# Work function and density of states near the Fermi level for a set of films with (001) faces

The table below gives calculated values of the work function and density of states near the Fermi level for 9 films with (001) faces. All calculations used PW91 as implemented in Quantum ESPRESSO. For the geometries, we relied on an earlier relaxation with PBEsol.

| crystal | crystal structure | film | work function (eV) | DOS within 0.2 eV of the Fermi level (states/eV per atom) |
|---|---|---|---|---|
| HfN(001) | rock salt | 11.2 Å | 2.272 | 0.32 |
| ZrN(001) | rock salt | 4.6 Å | 2.592 | 0.48 |
| Zr2Ag(001) | I4/mmm | 6.0 Å | 3.876 | 1.75 |
| SnSb(001) | rock salt | 15.2 Å | 4.220 | 0.51 |
| ScP(001) | rock salt | 10.5 Å | 4.403 | 0.13 |
| AlPt(001) | P2_13 | 9.7 Å | 4.529 | 0.33 |
| WMo(001) | Pmmm | 15.6 Å | 4.666 | 0.66 |
| Ga2Cu(001) | P4/mmm | 11.5 Å | 4.742 | 0.39 |
| ScB12(001) | Fm-3m | 7.4 Å | 5.262 | 0.24 |

Among the crystals listed, the highest density of states near the Fermi level is found for Zr2Ag(001), at 1.75 states/eV per atom, while ScP(001) has the lowest, at 0.13 states/eV per atom. No clear relation between density of states near the Fermi level and work function is apparent in this table.